A computational survey of mean nearest-neighbour distance, band gap and density in crystals that contain sodium

Calculated values of the mean nearest-neighbour distance, band gap and density are presented for 13 crystals that contain sodium. The calculations were carried out with VASP 6.6.1 at the r2SCAN level. The mean atomic mass requires no calculation, as it is fixed by the chemical formula.

```
crystal                    mean nearest-neighbour distance (Å)  band gap (eV)  density (g/cm³)  mean atomic mass (u)
NaSiPb (P6_3/mmc)                                         3.00          0.000             6.13                    86
NaBeBi (P6_3/mmc)                                         2.78          1.087             5.41                    80
NaAgAs (P6_3/mmc)                                         2.82          0.000             5.87                    69
NaMgSb (P4/nmm)                                           2.99          1.488             3.42                    56
Na6BiP (P-6m2)                                            2.95          0.372             2.93                    47
NaNb4O5F (P4/mmm)                                         2.16          0.000             5.77                    45
CsNaNb2O6 (P4/mmm)                                        2.18          1.812             5.53                    44
Na2PtH4 (I4/mmm)                                          1.88          2.549             4.56                    35
NaNbO3 (cubic perovskite)                                 2.14          2.070             4.43                    33
NaAlSi (P4/nmm)                                           2.74          0.000             2.10                    26
Na3MnPCO7 (P2_1/m)                                        1.68          2.940             3.03                    21
NaPF6 (Fm-3m)                                             1.69          8.401             2.43                    21
NaLiH2S2 (Pm)                                             1.77          3.855             1.58                    16
```

The 3 crystals that contain phosphorus have a mean band gap of 3.904 eV, compared with 1.286 eV for the remainder. The band gap and the mean nearest-neighbour distance broadly move in opposite directions: where the former is larger, the latter is usually smaller. One exception is NaMgSb relative to NaNb4O5F. The band gap is 1.488 eV for NaMgSb and 0.000 eV for NaNb4O5F, but the mean nearest-neighbour distance of NaMgSb, 2.99 Å, is larger than the 2.16 Å of NaNb4O5F.